# Crystals that contain lead compared by transverse speed of sound, formation energy, elastic constant C44 and elastic constant C33

We calculated the transverse speed of sound, formation energy, elastic constant C44 and elastic constant C33 of 8 crystals that contain lead with PBE in VASP 6.6.1, and the results are listed below.

| crystal | structure | transverse speed of sound (km/s) | formation energy (eV/atom) | C44 (GPa) | C33 (GPa) |
|---|---|---|---|---|---|
| Si5PbC6 | P31m | 5.538 | 0.07 | 126.52 | 473.0 |
| Si9Pb | I-4 | 3.941 | 0.12 | 65.20 | 133.1 |
| Si2PbN4 | I-42d | 3.588 | −0.24 | 120.94 | 181.1 |
| Ge2PbSe3 | P-3m1 | 2.384 | −0.31 | 51.61 | 89.4 |
| CaPbF4 | P4/mmm | 2.251 | −3.14 | 22.56 | 134.0 |
| Li2PbAsN | P4/mmm | 2.160 | −0.04 | 18.87 | 120.7 |
| MgPb3Se4 | R-3m | 1.883 | −0.71 | 35.52 | 78.7 |
| PtPb3S8 | R-3m | 1.794 | −0.08 | 17.97 | 77.1 |

As a rule of thumb, the elastic constant C33 tends to be higher where the transverse speed of sound is higher. There are exceptions. Si9Pb goes against this: its transverse speed of sound is higher than that of Si2PbN4 (3.941 km/s against 3.588 km/s), yet its elastic constant C33 is lower (133.1 GPa against 181.1 GPa). The 3 crystals that contain silicon have a mean elastic constant C33 of 262.4 GPa. The others average 100.0 GPa.